Computed mean nearest-neighbour distance, surface energy, electron affinity and band gap of films that contain bromine

Gathered in the table are 10 films that contain bromine, together with their mean nearest-neighbour distance, surface energy, electron affinity and band gap as calculated with VASP 6.6.1 using PBE.

```
crystal,crystal structure,film,mean nearest-neighbour distance (Å),surface energy (J/m²),electron affinity (eV),band gap (eV)
Cu3Ag2BrCl4(11-20),R3m,5.9 Å,2.3249,-0.06,4.17,1.4
Cs2SnI4Br2(110),Imm2,13.7 Å,3.0528,0.04,5.06,0.7
Cd3Br4F2(100),I4/mmm,16.2 Å,2.4586,0.07,5.37,1.8
K2BrCl(110),P4/mmm,9.8 Å,3.2210,0.10,1.51,4.6
CsKBr2(11-20),R-3m,5.0 Å,3.2439,0.15,1.58,4.1
RbBr(110),rock salt,9.9 Å,3.3931,0.19,1.76,3.7
K5BrCl4(11-20),R-3m,4.6 Å,3.0165,0.21,1.57,4.2
NaBr(110),rock salt,10.6 Å,2.9338,0.26,2.38,3.6
Mg2PBr(11-20),R3m,8.5 Å,2.4792,0.31,4.03,1.2
BaYbPBr(11-20),R3m,6.7 Å,2.8790,0.62,2.44,0.7
```

The 3 crystals that contain potassium have a mean band gap of 4.3 eV, compared with 1.9 eV for the remainder. On the whole, the band gap and the electron affinity move in opposite directions: where the band gap is larger, the electron affinity is usually smaller. One pair that goes against it is Cd3Br4F2(100) and BaYbPBr(11-20). Although Cd3Br4F2(100) has the larger band gap, 1.8 eV compared with 0.7 eV, its electron affinity of 5.37 eV is larger than the 2.44 eV of BaYbPBr(11-20).